What you see in the table are the net spin moment per atom, surface energy and density of states near the Fermi level of 7 films that contain platinum, calculated with LDA using VASP.

```
crystal           crystal structure    film  net moment per atom (μB)  surface energy (J/m²)  DOS within 0.2 eV of the Fermi level (states/eV per atom)
NiPt(11-20)                    R-3m   5.3 Å                      0.52                  2.594                                                      1.927
Ni6Pt(100)                     C2/m  14.9 Å                      0.56                  2.940                                                      1.738
Ni2Pt(100)                   I4/mmm   5.3 Å                      0.62                  2.546                                                      2.034
FeNi2Pt(110)                   Pmmm   8.3 Å                      1.07                  2.235                                                      1.214
CoPt(11-20)                    R-3m   9.3 Å                      1.08                  2.564                                                      1.302
FeCo2Pt(010)                   C2/m   5.2 Å                      1.63                  2.742                                                      1.240
Fe3CoNiPt(11-20)               P3m1   7.9 Å                      1.72                  2.606                                                      1.113
```

The density of states near the Fermi level and the net spin moment per atom mostly pull in opposite directions here. Where the density of states near the Fermi level is higher, the net spin moment per atom is usually smaller. Ni2Pt(100) and NiPt(11-20) go against the trend. Ni2Pt(100) has the higher density of states near the Fermi level of the two (2.034 states/eV per atom versus 1.927 states/eV per atom), but its net spin moment per atom of 0.62 μB is larger than the 0.52 μB we get for NiPt(11-20).

The net spin moment per atom is largest for Fe3CoNiPt(11-20) (1.72 μB) and smallest for NiPt(11-20) (0.52 μB). If we split the table, the 3 crystals that contain cobalt average 1.48 μB in net spin moment per atom, and the others average 0.69 μB.